### Crystals of three elements: density, formation energy and volume per atom

For 13 crystals of three elements we have calculated the density, formation energy and volume per atom with MACE-MPA-0, and the runs were done in MACE 0.3.16. The results are tabulated below. The mean atomic mass given in the table is simply taken from the formula of each crystal.

```json
[
  {"crystal": "Co2AgW", "structure": "P4/mmm", "density (g/cm³)": 12.7, "formation energy (eV/atom)": 0.470, "mean atomic mass (u)": 102.39, "volume per atom (Å³)": 13.38},
  {"crystal": "Hf2VN3", "structure": "P2/m", "density (g/cm³)": 11.4, "formation energy (eV/atom)": -1.544, "mean atomic mass (u)": 74.99, "volume per atom (Å³)": 10.93},
  {"crystal": "Cu3Pd3Sn2", "structure": "R-3m", "density (g/cm³)": 10.0, "formation energy (eV/atom)": -0.271, "mean atomic mass (u)": 93.41, "volume per atom (Å³)": 15.51},
  {"crystal": "Fe2CoPd", "structure": "P3m1", "density (g/cm³)": 8.9, "formation energy (eV/atom)": 0.099, "mean atomic mass (u)": 69.26, "volume per atom (Å³)": 12.93},
  {"crystal": "TaVP2", "structure": "Imm2", "density (g/cm³)": 8.5, "formation energy (eV/atom)": -0.831, "mean atomic mass (u)": 73.46, "volume per atom (Å³)": 14.39},
  {"crystal": "ZnFe2Ni3", "structure": "P4/mmm", "density (g/cm³)": 8.4, "formation energy (eV/atom)": -0.100, "mean atomic mass (u)": 58.86, "volume per atom (Å³)": 11.64},
  {"crystal": "Ag2PSe", "structure": "R-3m", "density (g/cm³)": 7.0, "formation energy (eV/atom)": 0.219, "mean atomic mass (u)": 81.42, "volume per atom (Å³)": 19.31},
  {"crystal": "LaGa3Cu", "structure": "I4mm", "density (g/cm³)": 7.0, "formation energy (eV/atom)": -0.570, "mean atomic mass (u)": 82.33, "volume per atom (Å³)": 19.59},
  {"crystal": "LuPO4", "structure": "I4_1/amd", "density (g/cm³)": 6.4, "formation energy (eV/atom)": -3.236, "mean atomic mass (u)": 44.99, "volume per atom (Å³)": 11.67},
  {"crystal": "Ti8Si5Ge3", "structure": "Cm", "density (g/cm³)": 5.0, "formation energy (eV/atom)": -0.605, "mean atomic mass (u)": 46.33, "volume per atom (Å³)": 15.27},
  {"crystal": "AlIn2As3", "structure": "Cc", "density (g/cm³)": 4.9, "formation energy (eV/atom)": -0.316, "mean atomic mass (u)": 80.23, "volume per atom (Å³)": 27.36},
  {"crystal": "Ga5As3P2", "structure": "R3m", "density (g/cm³)": 4.7, "formation energy (eV/atom)": -0.376, "mean atomic mass (u)": 63.53, "volume per atom (Å³)": 22.50},
  {"crystal": "Na3CuCl4", "structure": "P-43m", "density (g/cm³)": 2.0, "formation energy (eV/atom)": -1.502, "mean atomic mass (u)": 34.29, "volume per atom (Å³)": 27.78}
]
```

Taken across the table, the crystals with the higher density mostly show the smaller volume per atom. It does not hold for Cu3Pd3Sn2 against LuPO4: density 10.0 g/cm³ against 6.4 g/cm³, but volume per atom 15.51 Å³ against 11.67 Å³, so the volume per atom of Cu3Pd3Sn2 is larger. Cu3Pd3Sn2 is denser than LuPO4 despite its larger volume per atom, because its atoms are heavier on average (93.41 u against 44.99 u).